This table holds calculated maximum shift of a host atom, density of states near the Fermi level and outward shift of the neighbours for 14 point defects in crystals that contain cobalt. The method was LDA, and the program VASP.

```
crystal     crystal structure                                                defect  max. shift of a host atom (Å)  DOS within 0.4 eV of the Fermi level (states/eV per atom)  mean outward shift of neighbours (Å)
CoNi3Si8                 Pmmm  Si vacancy (next to 1 Co and 3 Ni), cell of 23 atoms                           0.06                                                       0.26                                   0.0
MnCo2Si               Heusler                          Si vacancy, cell of 31 atoms                           0.04                                                       0.55                                   0.0
TiCoNi2Si2             Pmc2_1                          Co vacancy, cell of 23 atoms                           0.11                                                       0.76                                   0.0
CoIrRu                   P3m1                          Ru vacancy, cell of 26 atoms                           0.07                                                       1.32                                   0.0
TiTaCo6                P4/mmm  Co vacancy (next to 8 Co and 4 Ti), cell of 31 atoms                           0.06                                                       1.23                                   0.0
Co2NiSi6                P-3m1  Si vacancy (next to 1 Co and 3 Ni), cell of 35 atoms                           0.05                                                       0.31                                   0.0
CoSi2                fluorite                   Co-on-Si antisite, cell of 24 atoms                           0.02                                                       0.41                                   0.0
CoNiSi4                  R-3m                   Co-on-Ni antisite, cell of 24 atoms                           0.03                                                       0.22                                   0.0
Co3NiSi8                Pm-3m                          Co vacancy, cell of 23 atoms                           0.03                                                       0.26                                   0.0
TiMnCo2               Heusler                          Ti vacancy, cell of 31 atoms                           0.05                                                       0.73                                   0.0
TiNbCo4                 F-43m                          Co vacancy, cell of 23 atoms                           0.12                                                       1.41                                  −0.1
Fe3Co2Ni               P4/mmm                          Co vacancy, cell of 23 atoms                           0.16                                                       1.15                                  −0.1
Al3CoAu                  P3m1            Al vacancy (9-fold site), cell of 29 atoms                           0.11                                                       0.35                                  −0.1
AlCo2Pb2                P-3m1                          Al vacancy, cell of 29 atoms                           0.12                                                       0.98                                  −0.1
```

Among these crystals the density of states near the Fermi level is highest for the Co vacancy in TiNbCo4 (1.41 states/eV per atom) and lowest for the Co-on-Ni antisite in CoNiSi4 (0.22 states/eV per atom). As a tendency, the crystals whose maximum shift of a host atom is larger also show a higher density of states near the Fermi level. Compared with the Si vacancy in MnCo2Si, the Si vacancy in CoNi3Si8 has a larger maximum shift of a host atom, 0.06 Å against 0.04 Å. Its density of states near the Fermi level, however, is lower: 0.26 states/eV per atom against 0.55 states/eV per atom.